### Crystals of space group Pmn2_1 and their band gap on the k-point mesh and volume per atom

The table below lists the band gap on the k-point mesh and volume per atom of 12 crystals of space group Pmn2_1, calculated with PBE+U in VASP. A gap below 0.1 eV counts as zero.

| crystal | gap on the k-point mesh (eV) | volume per atom (Å³) |
|---|---|---|
| SrCr2O4 | 3.4 | 13.14 |
| CaMgFe4O8 | 2.4 | 11.88 |
| Li2VAgO4 | 2.4 | 12.46 |
| NaVB2O6 | 2.3 | 13.64 |
| Li5VO4 | 2.3 | 9.61 |
| Na5NiO4 | 2.0 | 14.18 |
| Na4CoAgO4 | 1.5 | 14.94 |
| NaV2O5 | 1.4 | 13.42 |
| Mg2VMn2O8 | 1.3 | 10.73 |
| LiYCr2O6 | 0.6 | 10.38 |
| CaPrV2O6 | 0.4 | 11.83 |
| VTl5O4 | 0.0 | 25.82 |

The volume per atom ranges from 9.61 Å³ for Li5VO4 up to 25.82 Å³ for VTl5O4. There is no clear tendency between band gap on the k-point mesh and volume per atom among these crystals.